Minimum direct gaps for a set of crystals of space group P-6m2

For 7 crystals of space group P-6m2, the minimum direct gaps given here were calculated with LAK, using VASP. All structures used here were previously relaxed with r2SCAN+rVV10. No calculation enters the mean atomic mass, which is determined by the formula of each crystal.

\begin{tabular}{lrr}
\hline
crystal & minimum direct gap (eV) & mean atomic mass (u) \\
\hline
B3PN2 & 0.2 & 15 \\
ScPbSbBr2 & 0.9 & 107 \\
WMoTe4 & 1.0 & 132 \\
ScPbPBr2 & 1.4 & 89 \\
GaBN2 & 2.1 & 27 \\
SiC & 2.4 & 20 \\
AlBN2 & 3.0 & 16 \\
\hline
\end{tabular}

At the upper end of the minimum direct gap values stands AlBN2, with 3.0 eV. At the lower end stands B3PN2, with 0.2 eV. Within this table, the mean atomic mass and the minimum direct gap show no clear relation to each other.